Crystals of space group P-4m2 compared by refractive index, birefringence and minimum optical phonon frequency

Calculations with LDA in VASP supplied the refractive index, birefringence and minimum optical phonon frequency for the 11 crystals of space group P-4m2 listed here.

```
crystal  long-wavelength refractive index  birefringence, extraordinary less ordinary index  min. optical phonon at Γ (cm⁻¹)
MgZnO2                                1.9                                             -0.03                           184.79
ZrHfO4                                2.3                                             -0.10                           118.04
TaAlO4                                2.3                                             -0.29                           -78.95
LaTaO4                                2.5                                             -0.18                          -198.23
LuNbO4                                2.6                                             -0.38                          -161.13
AlBN2                                 2.2                                              0.01                           430.80
LuTaO4                                2.4                                             -0.27                          -130.61
YTaO4                                 2.4                                             -0.25                          -151.74
YNbO4                                 2.6                                             -0.37                          -182.78
ScNbO4                                2.6                                             -0.38                          -129.53
ScTaO4                                2.5                                             -0.27                          -113.57
```

Broadly speaking, refractive index and minimum optical phonon frequency move in opposite directions in this table. The tendency does not hold everywhere. For ScNbO4, the refractive index is 2.6, above the 2.5 of LaTaO4, but the minimum optical phonon frequency of ScNbO4, -129.53 cm⁻¹, is higher than that of LaTaO4, -198.23 cm⁻¹. One more counterexample is found in ScTaO4 and LuTaO4. Even though ScTaO4 has the higher refractive index of the two (2.5 versus 2.4), the minimum optical phonon frequency of ScTaO4 is higher, at -113.57 cm⁻¹ compared with -130.61 cm⁻¹. For the 5 members of the table that contain tantalum, the mean minimum optical phonon frequency comes to -134.62 cm⁻¹. The other crystals reach a mean of 43.37 cm⁻¹. Among these crystals, AlBN2 has the highest minimum optical phonon frequency, at 430.80 cm⁻¹, and LaTaO4 the lowest, at -198.23 cm⁻¹. Replacing one element by its heavier neighbours in the same group lowers the minimum optical phonon frequency each time: ScTaO4 -113.57 cm⁻¹, YTaO4 -151.74 cm⁻¹, LaTaO4 -198.23 cm⁻¹.

Negative numbers in this table of phonon frequencies represent imaginary frequencies. Their appearance tells us that the structure is not stable as it stands.